Listed here are 7 films that contain oxygen together with their electron affinity, band gap and ionisation energy, each calculated with vdW-DF3-opt1 in Quantum ESPRESSO 7.5. All calculations start from geometries relaxed with HSE06.

| crystal | crystal structure | film | electron affinity (eV) | band gap (eV) | ionisation energy (eV) |
|---|---|---|---|---|---|
| TiO2(110) | Pbcn | 10.5 Å | 4.8 | 2.68 | 7.446 |
| MgTiO3(11-20) | R3c | 7.6 Å | 4.0 | 3.14 | 7.182 |
| HfGeO4(101) | I4_1/a | 8.8 Å | 3.1 | 3.22 | 6.349 |
| InBiO3(11-20) | R3c | 11.7 Å | 3.9 | 2.43 | 6.333 |
| Pb3O4(100) | Pbam | 17.0 Å | 4.9 | 1.34 | 6.224 |
| Zn2GaNO2(100) | Cmc2_1 | 9.6 Å | 4.4 | 1.39 | 5.795 |
| Bi2SO2(001) | Pnnm | 5.7 Å | 4.9 | 0.16 | 5.103 |

There is a general tendency for the ionisation energy to be higher in crystals whose band gap is larger. HfGeO4(101) and TiO2(110) run against this tendency. HfGeO4(101) has the larger band gap of the two (3.22 eV against 2.68 eV), yet its ionisation energy is lower (6.349 eV against 7.446 eV).